# Calculation of mean nearest-neighbour distance and elastic constant C13 for crystals that contain indium

The table lists the mean nearest-neighbour distance and elastic constant C13 of 6 crystals that contain indium, as calculated at the LDA level with VASP 6.6.1.

```
crystal,structure,mean nearest-neighbour distance (Å),C13 (GPa)
Al2InP3,P3m1,2.38,46.01
In2AsP,P3m1,2.56,35.55
ScInCu2O4,P-3m1,1.88,121.89
ScInSe3,P6_3/mmc,2.62,32.24
NaInO2,R-3m,2.24,53.16
In3AsP2,I-4m2,2.55,53.31
```

Among the crystals listed, the mean nearest-neighbour distance is largest for ScInSe3, at 2.62 Å, and smallest for ScInCu2O4, at 1.88 Å. The mean nearest-neighbour distance and the elastic constant C13 are found to change in opposite directions in most cases. In3AsP2 goes against this: its mean nearest-neighbour distance is larger than that of Al2InP3 (2.55 Å against 2.38 Å), yet its elastic constant C13 is higher (53.31 GPa against 46.01 GPa).